# Density of states near the Fermi level and change in volume per atom of point defects in crystals that contain niobium

Here we look at 10 point defects in crystals that contain niobium. Their density of states near the Fermi level and change in volume per atom were calculated with PBEsol, using VASP, and are given in the table.

| crystal | crystal structure | defect | DOS within 0.4 eV of the Fermi level (states/eV per atom) | change in volume (%) |
|---|---|---|---|---|
| Ta2NbN3 | P-6 | Bi-doped, cell of 36 atoms | 0.1 | 1.73 |
| Zr3NbC4 | R-3m | Ta-doped, cell of 32 atoms | 0.3 | −1.04 |
| Ta5Nb2C7 | C2/m | 14.3% N | 0.3 | −0.52 |
| TiNbAlC | P-6m2 | 12.5% Sn | 0.4 | 0.81 |
| NbP | NiAs type | 25% O | 0.4 | −8.00 |
| TaNbN | P3m1 | Mo-doped, cell of 27 atoms | 0.4 | −0.43 |
| NbSbTe4 | P2/m | Re-doped, cell of 24 atoms | 0.5 | −1.49 |
| Nb2PN | P6_3/mmc | 25% Se | 0.5 | 2.34 |
| Nb3Pt | Pm-3n | 12.5% Fe | 1.0 | −0.66 |
| TaNbCo6 | P4/mmm | Ti-doped, cell of 32 atoms | 1.1 | −0.65 |

The density of states near the Fermi level and the change in volume per atom do not seem to be connected in any clear way here. Looking at the density of states near the Fermi level, the two ends are Ti-doped TaNbCo6 (1.1 states/eV per atom) and Bi-doped Ta2NbN3 (0.1 states/eV per atom).